## Calculated bulk modulus and net spin moment per atom of crystals of two elements

For each of 12 crystals of two elements the table gives bulk modulus and net spin moment per atom from PBE calculations run in the unnamed code.

```
crystal             bulk modulus (GPa)  net moment per atom (μB)
FeF2 (rutile)                     95.8                       0.0
NiAg (P4/mmm)                    131.7                       0.2
MnSi2 (I4/mmm)                   188.2                       0.3
VO2 (rutile)                     226.3                       0.3
VO2 (fluorite)                   259.2                       0.3
MnSi (P2_13)                     206.8                       0.5
MoTe2 (Pa-3)                      82.2                       0.7
FeIr3 (Cu3Au type)               280.6                       0.8
TaCo (CsCl type)                 212.1                       0.9
MnO2 (Fd-3m)                     105.2                       1.0
Fe3Pt (Cu3Au type)               170.1                       2.1
EuO (rock salt)                   96.9                       3.5
```

Here the net spin moment per atom gives no clear indication of the bulk modulus. The largest net spin moment per atom belongs to EuO, at 3.5 μB, and the smallest net spin moment per atom to FeF2, at 0.0 μB.